Crystals with the rock-salt structure: maximum zone-centre phonon frequency without LO shift, lattice parameter a and elastic constant C11

Using SevenNet-l3i5 in SevenNet, I worked out the maximum zone-centre phonon frequency without LO shift, lattice parameter a and elastic constant C11 for 7 crystals with the rock-salt structure, and these calculated values make up the table below.

| crystal | max. phonon at Γ, no LO shift (cm⁻¹) | a (Å) | C11 (GPa) |
|---|---|---|---|
| YN | 229 | 4.9209 | 285.39 |
| GaP | 117 | 5.1028 | 177.16 |
| YP | 218 | 5.6776 | 180.81 |
| YAs | 157 | 5.8383 | 161.46 |
| ThSe | 173 | 5.9464 | 225.01 |
| PbS | 36 | 6.0090 | 115.60 |
| YSb | 121 | 6.2137 | 144.71 |

In most cases a higher elastic constant C11 goes with a higher maximum zone-centre phonon frequency without LO shift. GaP and YAs are a case where the tendency fails, since GaP has the higher elastic constant C11 (177.16 GPa compared with 161.46 GPa) but a maximum zone-centre phonon frequency without LO shift that is lower (117 cm⁻¹ compared with 157 cm⁻¹). Going down the group in the series YN 285.39 GPa, YP 180.81 GPa, YAs 161.46 GPa, YSb 144.71 GPa, the elastic constant C11 goes down at every step. YN comes out with the highest elastic constant C11 in the table, 285.39 GPa, whilst PbS has the lowest elastic constant C11, 115.60 GPa.